The table below lists the Young's modulus, formation energy and bulk modulus of 16 crystals of space group Cm, all calculated with MACE-MPA-0 in MACE.

| crystal | Young's modulus (GPa) | formation energy (eV/atom) | bulk modulus (GPa) |
|---|---|---|---|
| FeCoB | 354.54 | -0.29 | 233.8 |
| ZrSi4Ge2SnO16 | 346.42 | -2.39 | 229.2 |
| B3AsPN | 248.65 | -0.08 | 195.7 |
| ZnCdSi2O6 | 223.22 | -2.08 | 170.7 |
| Zr2TiTaSi8 | 251.33 | -0.55 | 153.0 |
| Ni4SiGe3 | 158.44 | -0.31 | 135.6 |
| Pd3PtSi2Ge2 | 134.87 | -0.52 | 135.1 |
| NiPd2RuSi8 | 51.23 | -0.28 | 124.6 |
| Zr2SnPb3O9 | 127.34 | -2.25 | 114.0 |
| Y2ScNbO7 | 93.59 | -3.42 | 102.2 |
| Si3Ge2SnC2 | 90.10 | 0.23 | 92.5 |
| Ga2B3P3N2 | 91.89 | -0.18 | 73.3 |
| Al3GaSbAs2P | 83.95 | -0.38 | 71.4 |
| CoNiSnS4 | 60.32 | -0.33 | 65.2 |
| AlGa5In2As8 | 71.17 | -0.32 | 59.8 |
| LaScTa2Se8 | 39.80 | -1.01 | 34.7 |

No consistent pattern links the formation energy to the Young's modulus among the crystals listed. Taken separately, the 4 crystals that contain oxygen average -2.54 eV/atom in formation energy, and the rest average -0.34 eV/atom.